The table that follows reports the elastic constant C44, bulk modulus and Young's modulus of 6 crystals of space group P6_3/mmc, each calculated with PBE+D3(BJ) in CP2K 2026.2.

```
crystal	C44 (GPa)	bulk modulus (GPa)	Young's modulus (GPa)
AlInSe3	32	64.4	58
GaInO3	88	173.4	191
SrAgAs	31	54.5	87
CaAgAs	30	60.3	84
AlInS3	45	83.8	87
Li3Ag	15	30.7	41
```

- The bulk modulus ranges from 30.7 GPa for Li3Ag up to 173.4 GPa for GaInO3.
- In general, the elastic constant C44 is higher where the bulk modulus is higher, although the trend is not strict.
- An exception is CaAgAs: its bulk modulus is higher than that of SrAgAs (60.3 GPa against 54.5 GPa), yet its elastic constant C44 is lower (30 GPa against 31 GPa).
- Of the entries, 3 crystals contain indium, and their mean bulk modulus is 107.2 GPa, whereas the remaining crystals average 48.5 GPa.